### Calculated values: transverse speed of sound, minimum optical phonon frequency and Young's modulus of crystals of space group Pm

Calculation setup: SevenNet-0, code SevenNet. The table gives transverse speed of sound, minimum optical phonon frequency and Young's modulus for 16 crystals of space group Pm. Note on the mass column: it is determined by the formula and involves no calculation.

\begin{tabular}{lrrrr}
\hline
crystal & transverse speed of sound (km/s) & min. optical phonon at Γ (cm⁻¹) & Young's modulus (GPa) & mean atomic mass (u) \\
\hline
Si7SnC8 & 5.435 & 118.22 & 284 & 26 \\
B6Sb2AsP3 & 3.261 & 82.07 & 130 & 40 \\
CoPdSi & 2.256 & 77.02 & 119 & 64 \\
CoPtSiGe & 1.970 & 67.15 & 112 & 89 \\
Ni2Pd2SiGe3 & 1.810 & 67.00 & 75 & 72 \\
ZrHfTa2O8 & 2.431 & 61.54 & 139 & 63 \\
Zn2CdSnO4 & 1.844 & 57.68 & 57 & 53 \\
Zn2CdCuO4 & 2.097 & 57.06 & 71 & 46 \\
Ti2Al5CoCuIr & 2.123 & 54.41 & 81 & 55 \\
NiPd2PtGe4 & 1.416 & 53.46 & 57 & 95 \\
NiAg4PdSn2 & 1.083 & 51.01 & 33 & 104 \\
Al6Sb2AsP3 & 2.879 & 50.48 & 73 & 48 \\
Mg4Te2SeS & 2.180 & 47.68 & 41 & 58 \\
Ga6Sb2AsP3 & 2.151 & 41.03 & 59 & 69 \\
In6Sb2AsP3 & 1.752 & 33.30 & 41 & 92 \\
InAg7AuSn & 1.015 & 28.22 & 30 & 119 \\
\hline
\end{tabular}

Of all entries, Si7SnC8 has the highest transverse speed of sound, at 5.435 km/s. InAg7AuSn has the lowest, at 1.015 km/s. In most cases, the crystal with the higher mean atomic mass has the lower transverse speed of sound. ZrHfTa2O8 goes against this: its mean atomic mass is higher than that of Zn2CdCuO4 (63 u against 46 u), yet its transverse speed of sound is higher (2.431 km/s against 2.097 km/s). CoPdSi and Zn2CdSnO4 are another exception: CoPdSi has the higher mean atomic mass (64 u against 53 u), yet its transverse speed of sound is higher (2.256 km/s against 1.844 km/s).